Calculated bulk modulus, shear modulus and isotopically pure lattice thermal conductivity at 300 K for 7 crystals of space group P-43m follow. Method: PET-OMat-S, program: UPET. Mean atomic mass follows directly from composition and needs no calculation.

| crystal | bulk modulus (GPa) | mean atomic mass (u) | shear modulus (GPa) | lattice thermal conductivity at 300 K, single isotopes (W/(m K)) |
|---|---|---|---|---|
| NaLi7Se4 | 31.7 | 32 | 21.5 | 3.4 |
| Mg3ZnSe4 | 47.1 | 57 | 18.6 | 13.4 |
| Zn4SeS3 | 65.6 | 55 | 32.4 | 18.5 |
| Mg3ZnO4 | 116.7 | 25 | 48.7 | 40.0 |
| GaB3P4 | 128.0 | 28 | 97.4 | 85.5 |
| GaAl3N4 | 186.0 | 26 | 119.5 | 109.2 |
| Si3C5 | 227.8 | 18 | 204.8 | 214.8 |

The table shows a tendency for bulk modulus to follow shear modulus. Crystals with a higher shear modulus mostly have a higher bulk modulus. NaLi7Se4 and Mg3ZnSe4 break the pattern. Shear modulus: 21.5 GPa for NaLi7Se4, 18.6 GPa for Mg3ZnSe4. Bulk modulus: 31.7 GPa for NaLi7Se4, 47.1 GPa for Mg3ZnSe4, so the bulk modulus of NaLi7Se4 is lower. Shear modulus is highest for Si3C5, at 204.8 GPa, and lowest for Mg3ZnSe4, at 18.6 GPa.